**On the maximum zone-centre phonon frequency without LO shift and effective hole mass of crystals of space group P3m1**

Calculations with PBEsol in the unnamed code yield the maximum zone-centre phonon frequency without LO shift and effective hole mass of 9 crystals of space group P3m1, which the table collects.

```json
[
  {"crystal": "Zn2TeSe", "max. phonon at Γ, no LO shift (cm⁻¹)": 212, "hole mass (mₑ)": 0.21},
  {"crystal": "Zn6Te3Se2S", "max. phonon at Γ, no LO shift (cm⁻¹)": 309, "hole mass (mₑ)": 0.24},
  {"crystal": "Al2InP3", "max. phonon at Γ, no LO shift (cm⁻¹)": 437, "hole mass (mₑ)": 0.30},
  {"crystal": "SiPbC2", "max. phonon at Γ, no LO shift (cm⁻¹)": 796, "hole mass (mₑ)": 0.32},
  {"crystal": "Zn8Se3S5", "max. phonon at Γ, no LO shift (cm⁻¹)": 334, "hole mass (mₑ)": 0.39},
  {"crystal": "ScBN2", "max. phonon at Γ, no LO shift (cm⁻¹)": 1181, "hole mass (mₑ)": 0.76},
  {"crystal": "Mg2ZnCdO4", "max. phonon at Γ, no LO shift (cm⁻¹)": 615, "hole mass (mₑ)": 1.06},
  {"crystal": "ScAl2N3", "max. phonon at Γ, no LO shift (cm⁻¹)": 802, "hole mass (mₑ)": 1.89},
  {"crystal": "Zn2GeO3", "max. phonon at Γ, no LO shift (cm⁻¹)": 497, "hole mass (mₑ)": 2.36}
]
```

In most cases, where the effective hole mass is larger, the maximum zone-centre phonon frequency without LO shift is higher too. Zn2GeO3 and ScBN2 go against this tendency: Zn2GeO3 has the larger effective hole mass of the two (2.36 mₑ against 0.76 mₑ), yet its maximum zone-centre phonon frequency without LO shift, 497 cm⁻¹, is lower than that of ScBN2, 1181 cm⁻¹.